Table 1 gives calculated values of longitudinal speed of sound and elastic constant C33 for 8 crystals of three elements. The calculations used SevenNet-0 and were run in SevenNet. Mean atomic masses are fixed by the composition. They do not depend on the calculations.

| crystal | longitudinal speed of sound (km/s) | mean atomic mass (u) | C33 (GPa) |
|---|---|---|---|
| HfCrC2 (R-3m) | 5.782 | 63.6 | 343 |
| Co3NiPd4 (R-3m) | 4.865 | 82.6 | 337 |
| Y4AlN5 (I4/mmm) | 7.255 | 45.3 | 283 |
| Sr4Hf3O10 (I4/mmm) | 6.036 | 61.5 | 263 |
| Hf2AlN (R-3m) | 4.628 | 99.5 | 221 |
| HoPtBi (P4_2/mmc) | 3.133 | 189.7 | 144 |
| GaSbO4 (P3_121) | 3.120 | 42.6 | 67 |
| Ga2GeS (I-42d) | 3.454 | 61.0 | 51 |

At 343 GPa, the elastic constant C33 of HfCrC2 is the highest in the set. At 51 GPa, that of Ga2GeS is the lowest. Crystals with a higher longitudinal speed of sound tend to have a higher elastic constant C33.

A counterexample is found in Y4AlN5 and HfCrC2. With 7.255 km/s against 5.782 km/s, Y4AlN5 has the higher longitudinal speed of sound. With 283 GPa against 343 GPa, its elastic constant C33 is still lower than that of HfCrC2. A further exception is Sr4Hf3O10, which has a higher longitudinal speed of sound than Co3NiPd4 (6.036 km/s against 4.865 km/s). Its elastic constant C33, however, is lower, at 263 GPa against 337 GPa.